Density and volume per atom computed for crystals that contain thulium

For 10 crystals that contain thulium, the density and volume per atom were calculated at the PBE level using VASP 6.6.1. The results are collected in the following table. The mean atomic mass column is derived from the formula of each crystal, not calculated.

| crystal | density (g/cm³) | mean atomic mass (u) | volume per atom (Å³) |
|---|---|---|---|
| Li4TmGe (I4/mmm) | 2.8 | 45 | 26.45 |
| Sr4TmSi (P-6m2) | 3.5 | 91 | 43.39 |
| Na4TmSb (F-43m) | 3.6 | 64 | 29.06 |
| KTmI4 (P1) | 4.2 | 119 | 47.42 |
| LiTmH4 (R-3m) | 5.5 | 30 | 9.04 |
| LiTmH4 (Immm) | 5.9 | 30 | 8.47 |
| Tm2MgC2 (Pmmn) | 7.4 | 77 | 17.22 |
| TmH2 (P6_3/mmc) | 9.1 | 57 | 10.44 |
| TmH (C2/m) | 9.9 | 85 | 14.27 |
| Tm2N (C2/m) | 10.3 | 117 | 18.87 |

A larger volume per atom mostly goes with a higher mean atomic mass in this table. The trend does not hold for every pair. Li4TmGe has the larger volume per atom (26.45 Å³ against 14.27 Å³), yet its mean atomic mass is lower than that of TmH (45 u against 85 u). The largest volume per atom in the table belongs to KTmI4, with 47.42 Å³. The smallest belongs to LiTmH4 (Immm), with 8.47 Å³.